**Lattice parameter c and shear modulus for a set of crystals of space group P4/mmm that contain tellurium**

We calculated the lattice parameter c and shear modulus of 9 crystals of space group P4/mmm that contain tellurium with PBEsol, using SIESTA. The results are collected in the table.

```
crystal,c (Å),shear modulus (GPa)
Mg2TeS,5.60,41
Ge2TeSe,5.81,38
Cd2TeS,5.75,32
InCuTe2,5.80,31
Sn2TeS,6.09,30
Pb2TeS,6.24,28
AgInTe2,5.91,26
NaLi2TlTe3,5.91,9
Na2LiTlTe3,6.26,7
```

In most cases, the crystals with a larger lattice parameter c are those with a lower shear modulus. The tendency does not hold for Pb2TeS and NaLi2TlTe3. With 6.24 Å against 5.91 Å, Pb2TeS has the larger lattice parameter c, but with 28 GPa against 9 GPa, its shear modulus is higher.